## A table of maximum atomic spin moments for crystals of four elements

Take 20 crystals of four elements. Their maximum atomic spin moments were worked out with PBE in FLEUR MaX-R8.1, and that is what the table shows. Before any of this, the structures had been relaxed with a different method, PBEsol. The mean atomic mass isn't a result of the calculations. It follows directly from the formula.

| crystal | mean atomic mass (u) | max. spin moment of an atom (μB) |
|---|---|---|
| Fe2CoNi2Pd3 (Amm2) | 75.91 | 3.02 |
| FeCoNiPt (Pmm2) | 92.14 | 2.79 |
| AlInFe2Co4 (R-3m) | 61.15 | 2.75 |
| MnCoCu2O4 (I-4m2) | 38.12 | 3.45 |
| La2AlFeO6 (Fm-3m) | 45.66 | 3.84 |
| FeCo2Ni2Pt3 (P4mm) | 109.54 | 2.76 |
| MnFeNiPt (P2/m) | 91.14 | 2.52 |
| MnAl2RePb2 (P-4m2) | 118.25 | 2.82 |
| AlInFe6C2 (Fm-3m) | 50.09 | 1.10 |
| MgMn3Cd2Te6 (P4/mmm) | 98.29 | 4.34 |
| TiTa2VGe4 (P2/m) | 93.90 | 0.86 |
| TiNbV2O8 (Pmmm) | 30.89 | 1.22 |
| TaV2Mn3Sn2 (Amm2) | 85.63 | 1.80 |
| Ba2MnWO6 (Fm-3m) | 60.94 | 4.26 |
| La2AlRuO6 (Fm-3m) | 50.19 | 0.44 |
| FeCoNiPt (Cm) | 92.14 | 2.75 |
| LiNdMgHg (F-43m) | 94.02 | 3.43 |
| MnAl4NiRh2 (Cmmm) | 53.42 | 1.18 |
| Mn2NiSe2S (P3m1) | 59.76 | 3.84 |
| Mn4Co4CN (P4/mmm) | 48.15 | 2.12 |

Sorting by maximum atomic spin moment leaves the mean atomic masses scattered, so for this set there is no clear link between them. Of all the crystals here, the maximum atomic spin moment is largest for MgMn3Cd2Te6 (4.34 μB) and smallest for La2AlRuO6 (0.44 μB).